Here we look at 15 crystals of space group P1 that contain oxygen. For each of them the table gives the volume per atom, density and band gap, calculated with PBEsol in VASP.

```
crystal         volume per atom (Å³)  density (g/cm³)  band gap (eV)
WMoS3O                        15.441             7.03           0.00
Cs2BiSbO4                     23.669             5.79           2.17
Nb2SbAsO8                     12.946             5.46           1.77
LiAg3C2O6                     11.913             5.23           0.91
ScGaSiGeO7                    11.321             4.37           3.84
La2B4BrClO8                   13.542             4.33           4.14
Nb4AsP3O16                    12.992             4.24           2.21
Li4AlGa3O8                    10.616             3.83           3.65
ZrSi2GeN4O2                   13.668             3.74           3.32
Mg4Si2GeSnO12                 11.914             3.74           2.83
Cs4H4SeS3O16                  16.528             3.47           4.09
ZrSi3Ge2O12                   14.156             3.34           4.29
GeO2                          19.546             2.96           3.62
NaCa2LiSi2H2O8                11.179             2.75           4.75
SiCO4                         11.933             2.41           6.35
```

Crystals with a higher density tend to have a smaller band gap. The tendency is not without exceptions. Compare ScGaSiGeO7 with Mg4Si2GeSnO12: the density of ScGaSiGeO7, 4.37 g/cm³, is higher than the 3.74 g/cm³ of Mg4Si2GeSnO12, and yet the band gap of ScGaSiGeO7, 3.84 eV, is larger than that of Mg4Si2GeSnO12, 2.83 eV. A further exception is La2B4BrClO8 compared with GeO2: its density is higher (4.33 g/cm³ against 2.96 g/cm³), yet its band gap is larger (4.14 eV against 3.62 eV).